Sheets that contain sulfur compared by minimum direct gap, ionisation energy and electron affinity

The minimum direct gap, ionisation energy and electron affinity listed here for 10 sheets that contain sulfur are calculated values (r2SCAN, VASP). Relaxation of the structures had been done earlier, with PBE+D3(BJ).

| crystal | form | minimum direct gap (eV) | ionisation energy (eV) | electron affinity (eV) |
|---|---|---|---|---|
| WS2 | 3 layers | 1.989 | 5.29 | 4.0 |
| WMo3S8 | single layer | 1.910 | 6.05 | 4.1 |
| MoS2 | turned 180°, S over Mo | 1.867 | 5.60 | 4.3 |
| InS | turned 180°, S over In | 1.897 | 6.39 | 4.5 |
| Pd3P2S8 | 2 layers | 1.968 | 6.56 | 4.7 |
| ZrHf2S6 | single layer | 1.589 | 6.68 | 5.2 |
| SnS2 | parallel, S over S | 2.067 | 7.05 | 5.3 |
| ZrS2 | parallel, S over a deeper S | 1.975 | 6.69 | 5.4 |
| TiSn2S6 | 2 layers | 1.184 | 6.71 | 5.9 |
| ZrSnS4 | single layer | 1.275 | 6.86 | 6.3 |

ZrSnS4 has the largest electron affinity in the table (6.3 eV), and WS2 has the smallest electron affinity (4.0 eV). On the whole, the electron affinity is larger for crystals whose ionisation energy is higher. Not every pair fits. Although the ionisation energy of SnS2 is higher than that of TiSn2S6 (7.05 eV, 6.71 eV), its electron affinity, 5.3 eV, is smaller than the 5.9 eV of TiSn2S6. Crystals that contain tin (3 in the table) average 5.8 eV in electron affinity, while the others average 4.6 eV.